Here we collect the maximum atomic spin moment and band gap on the k-point mesh of 12 crystals of space group R-3 that contain oxygen. The values come from calculations with PBE+U, run in VASP 6.6.1. Zero stands for any gap under 0.1 eV.

| crystal | max. spin moment of an atom (μB) | gap on the k-point mesh (eV) |
|---|---|---|
| MgMn7O12 | 4.00 | 0.0 |
| NaTi6Cr2O13 | 2.89 | 0.0 |
| VMn6AgO12 | 3.95 | 0.2 |
| Mn4ZnNi3O12 | 3.18 | 0.5 |
| SrV7O12 | 1.97 | 0.7 |
| La2CoNiO6 | 1.70 | 0.9 |
| Na2MnB2O6 | 3.20 | 1.6 |
| Rb2MnI6O18 | 3.15 | 1.7 |
| CaLa2VO6 | 0.97 | 1.8 |
| RbVMnO4 | 4.57 | 2.7 |
| CoSiO3 | 2.72 | 2.8 |
| Gd6WO12 | 6.84 | 3.5 |

The smallest maximum atomic spin moment belongs to CaLa2VO6 (0.97 μB). The largest belongs to Gd6WO12 (6.84 μB). In this set, the band gap on the k-point mesh does not follow the maximum atomic spin moment in any clear way.